### Calculated effective hole masses for crystals of three elements

The effective hole masses shown here were calculated for 8 crystals of three elements with GPAW at the PBE level. Mean atomic masses are taken from the formulas, not from the calculations.

| crystal | hole mass (mₑ) | mean atomic mass (u) |
|---|---|---|
| SiGe3O8 (P3) | 2.4 | 31 |
| K3SbS4 (Cmc2_1) | 1.7 | 46 |
| Ge3SnO8 (Cmmm) | 1.4 | 39 |
| ZnPdO2 (Pmna) | 1.2 | 51 |
| Pd2TeSe3 (P2_1) | 1.0 | 96 |
| Be2HgS3 (P6_3mc) | 0.6 | 52 |
| CsLuS2 (R-3m) | 0.5 | 93 |
| TaBiSe4 (I4_1/a) | 0.5 | 118 |

A mean effective hole mass of 1.7 mₑ holds for the 3 crystals that contain oxygen. The rest average 0.9 mₑ. Mean atomic mass and effective hole mass mostly change in opposite directions, with higher mean atomic masses going along with smaller effective hole masses. The trend does not always hold. K3SbS4 has a higher mean atomic mass than Ge3SnO8 (46 u against 39 u), yet its effective hole mass is larger: 1.7 mₑ compared with 1.4 mₑ.